Listed are 16 crystals that contain lithium with their formation energy, refractive index and band gap, all calculated with PBEsol as implemented in Quantum ESPRESSO 7.5.

```
crystal               formation energy (eV/atom)  long-wavelength refractive index  band gap (eV)
Li2HfF6 (P-31m)                            -3.49                             1.516          7.725
LiI (wurtzite)                             -1.37                             1.813          4.313
Li2TiO3 (Immm)                             -2.72                             2.317          2.133
NaLiTe (P4/nmm)                            -0.98                             2.304          2.288
Li3VO4 (Pmn2_1)                            -2.42                             1.799          4.023
LiGaSiO4 (C2/m)                            -2.35                             1.863          3.559
Na7LiS4 (P-43m)                            -1.09                             1.897          2.534
LiZnP (half-Heusler)                       -0.55                             3.162          1.144
CaLiN (Pnma)                               -0.75                             2.426          1.508
Li6I3N (P-3m1)                             -0.97                             2.179          2.028
LiAgCl2 (P4/mmm)                           -1.13                             2.066          1.170
LiCl (rock salt)                           -1.89                             1.753          6.348
SrLi4Se2I2 (P4/mmm)                        -1.38                             2.024          2.005
Li2TiSiO5 (P4/nmm)                         -2.80                             1.892          3.368
LiHS (Pmc2_1)                              -0.80                             1.812          3.264
K3Li5S4 (P-43m)                            -1.04                             1.929          2.749
```

The refractive indices span 1.516 (Li2HfF6) to 3.162 (LiZnP). A larger band gap generally goes with a lower refractive index across these crystals. The tendency does not hold for Li2TiO3 and LiAgCl2. With a larger band gap (2.133 eV against 1.170 eV), Li2TiO3 still has a higher refractive index (2.317 against 2.066).